Minimum optical phonon frequency, formation energy, band gap and mean nearest-neighbour distance of crystals that contain chlorine

7 crystals that contain chlorine. Columns: minimum optical phonon frequency, formation energy, band gap and mean nearest-neighbour distance. Values calculated with r2SCAN+D3(BJ), run in the unnamed plane-wave code.

| crystal | structure | min. optical phonon at Γ (cm⁻¹) | formation energy (eV/atom) | band gap (eV) | mean nearest-neighbour distance (Å) |
|---|---|---|---|---|---|
| Au5HCl4 | I4/mmm | -476 | -0.034 | 0.2 | 2.188 |
| C5Cl4 | P2_1/c | 19 | -0.083 | 2.3 | 1.536 |
| CdHgCl4 | C2/m | 36 | -1.108 | 2.8 | 2.649 |
| C4S3Cl4 | P-1 | 40 | -0.025 | 2.0 | 1.656 |
| Cu2GeCl6 | R-3 | 51 | -0.810 | 0.7 | 2.233 |
| La2SeCl2F2 | R-3m | 56 | -3.384 | 3.1 | 2.687 |
| ZnCdCl4 | C2/m | 60 | -1.386 | 4.4 | 2.497 |

Where the band gap is larger, the minimum optical phonon frequency is mostly higher too. C5Cl4 and Cu2GeCl6 go against the trend. Band gap: 2.3 eV and 0.7 eV. Minimum optical phonon frequency: 19 cm⁻¹ and 51 cm⁻¹, so the minimum optical phonon frequency of C5Cl4 is lower. The highest minimum optical phonon frequency belongs to ZnCdCl4 (60 cm⁻¹) and the lowest to Au5HCl4 (-476 cm⁻¹).

The phonon frequencies are tabulated below, with imaginary frequencies written as negative numbers. A structure with one or more of these is not stable in this form.